Transverse speed of sound and formation energy across crystals of two elements

We now look at 10 crystals of two elements. Their transverse speed of sound and formation energy, as given below, come from PBEsol calculations carried out in GPAW.

<table>
<tr><th>crystal</th><th>structure</th><th>transverse speed of sound (km/s)</th><th>formation energy (eV/atom)</th></tr>
<tr><td>Ag3Au</td><td>P4/mmm</td><td>1.6</td><td>−0.03</td></tr>
<tr><td>NbMo3</td><td>Fm-3m</td><td>3.4</td><td>−0.09</td></tr>
<tr><td>CdTe</td><td>wurtzite</td><td>1.5</td><td>−0.38</td></tr>
<tr><td>V2Ga</td><td>I4/mmm</td><td>3.6</td><td>−0.23</td></tr>
<tr><td>Nb3Si</td><td>Pm-3n</td><td>3.4</td><td>−0.43</td></tr>
<tr><td>AlSb</td><td>Pa-3</td><td>2.6</td><td>−0.04</td></tr>
<tr><td>AlSb</td><td>wurtzite</td><td>2.6</td><td>−0.12</td></tr>
<tr><td>NbP2</td><td>I4/mmm</td><td>4.4</td><td>−0.73</td></tr>
<tr><td>PtRe</td><td>Pmma</td><td>2.6</td><td>−0.07</td></tr>
<tr><td>Tl2Te5</td><td>I4/m</td><td>1.3</td><td>−0.02</td></tr>
</table>

There is a general tendency for the formation energy to be lower in crystals whose transverse speed of sound is higher. Not every pair follows this. Although NbMo3 has a higher transverse speed of sound than CdTe (3.4 km/s against 1.5 km/s), its formation energy is higher (−0.09 eV/atom against −0.38 eV/atom). Averaged over the 3 crystals that contain niobium, the transverse speed of sound is 3.7 km/s, compared with 2.3 km/s for the remaining crystals. For the transverse speed of sound, the two extremes are NbP2, at 4.4 km/s, and Tl2Te5, at 1.3 km/s.